We start with 12 point defects in crystals that contain tin. Their change in volume per atom, density of states near the Fermi level and distance to the site's neighbours were calculated with LDA in VASP 6.6.1, and the table shows the results.

| crystal | crystal structure | defect | change in volume (%) | DOS within 0.4 eV of the Fermi level (states/eV per atom) | mean distance to neighbours (Å) |
|---|---|---|---|---|---|
| Si2GeSn | P3m1 | 25% Mg | -2.942 | 0.19 | 2.542 |
| Si3GeSnC3 | P3m1 | Sb-doped, cell of 32 atoms | 0.734 | 0.20 | 2.684 |
| Ge3Sn | R3m | Sb-doped, +0.5% biaxial strain in the (0001) plane, cell of 28 atoms | 1.030 | 0.15 | 2.693 |
| CuSn | NiAs type | 25% Au | 5.629 | 0.32 | 2.752 |
| Ge5Sn | P3m1 | In-doped, cell of 24 atoms | -0.427 | 0.11 | 2.559 |
| Si5Sn3 | R3m | 8.33% Sb, +1.6% biaxial strain in the (0001) plane | -0.449 | 0.12 | 2.677 |
| Ca3Rh4Sn13 | Pm-3n | Al-doped, cell of 40 atoms | -0.363 | 0.38 | 3.255 |
| NiAg5Sn2 | Pmm2 | 12.5% Ge | -0.507 | 0.33 | 2.808 |
| SiGe2Sn | P3m1 | Sc-doped, cell of 36 atoms | 0.082 | 0.14 | 2.586 |
| CuAu2Sn3 | Cmc2_1 | 16.7% As | -1.964 | 0.36 | 2.738 |
| In3Ag3Sn2 | P3m1 | Pb-doped, cell of 32 atoms | 1.050 | 0.39 | 3.319 |
| SiSn | P3m1 | As-doped, cell of 24 atoms | -1.518 | 0.27 | 2.530 |

If you sort the table by density of states near the Fermi level, you will find that a higher density of states near the Fermi level generally means a larger distance to the site's neighbours. As-doped SiSn and Si5Sn3 with 8.33% Sb are an example that does not fit. Although the density of states near the Fermi level of As-doped SiSn is higher (0.27 states/eV per atom, versus 0.12 states/eV per atom for Si5Sn3 with 8.33% Sb), its distance to the site's neighbours is smaller (2.530 Å, versus 2.677 Å). Comparing Si2GeSn with 25% Mg with Sc-doped SiGe2Sn gives another counterexample. The density of states near the Fermi level of Si2GeSn with 25% Mg, at 0.19 states/eV per atom, is higher than the 0.14 states/eV per atom of Sc-doped SiGe2Sn, whereas its distance to the site's neighbours, at 2.542 Å, is smaller than the 2.586 Å found for Sc-doped SiGe2Sn. It helps to split the table in two. Of the crystals, 5 contain silicon, and their mean distance to the site's neighbours is 2.604 Å, whereas the other crystals have a mean of 2.875 Å. At one end of the range is Pb-doped In3Ag3Sn2, whose distance to the site's neighbours is largest in the table at 3.319 Å, and at the other end is As-doped SiSn, whose distance to the site's neighbours is smallest, at 2.530 Å.